For 11 films with (100) faces that contain oxygen, the ionisation energy, band gap, surface energy and mean nearest-neighbour distance were calculated with r2SCAN+rVV10 in the unnamed code, and the results are collected in the following table.

| crystal | crystal structure | film | ionisation energy (eV) | band gap (eV) | surface energy (J/m²) | mean nearest-neighbour distance (Å) |
|---|---|---|---|---|---|---|
| BaSrCa2Sb2O(100) | I4mm | 4.8 Å | 2.45 | 0.88 | 0.9 | 2.71 |
| ThHfSi2O8(100) | I-4m2 | 6.9 Å | 7.34 | 4.55 | 1.1 | 1.73 |
| LaZnPO(100) | P4/nmm | 6.0 Å | 3.89 | 0.85 | 1.2 | 2.32 |
| ZrTi3O8(100) | Cmmm | 9.9 Å | 7.66 | 1.92 | 1.2 | 1.89 |
| BeO(100) | P4_2/mnm | 11.5 Å | 7.21 | 6.43 | 1.2 | 1.58 |
| Ca2PtO4(100) | Pbam | 8.6 Å | 4.35 | 0.50 | 2.2 | 2.08 |
| Ca4P2O(100) | I4/mmm | 4.5 Å | 3.18 | 1.29 | 0.9 | 2.53 |
| WO3(100) | P4/ncc | 7.9 Å | 8.93 | 2.43 | 1.1 | 1.76 |
| ZrTiO4(100) | Pmma | 9.7 Å | 6.69 | 2.63 | 1.1 | 1.94 |
| ZrO2(100) | Pca2_1 | 13.3 Å | 7.60 | 4.02 | 1.8 | 2.02 |
| KLaTiO4(100) | P4/nmm | 5.7 Å | 4.46 | 2.78 | 1.2 | 2.09 |

Among the crystals listed, BeO(100) has the largest band gap, at 6.43 eV, whereas the smallest band gap, 0.50 eV, belongs to Ca2PtO4(100). The mean nearest-neighbour distance and the band gap are broadly related in the opposite sense, a larger mean nearest-neighbour distance usually going with a smaller band gap. The tendency does not hold for Ca4P2O(100) and Ca2PtO4(100). Here Ca4P2O(100) has the larger mean nearest-neighbour distance (2.53 Å, against 2.08 Å for Ca2PtO4(100)), but its band gap, 1.29 eV, is larger than the 0.50 eV found for Ca2PtO4(100). Averaged over the 3 crystals that contain calcium, the band gap amounts to 0.89 eV. For the rest of the table the corresponding mean is 3.20 eV.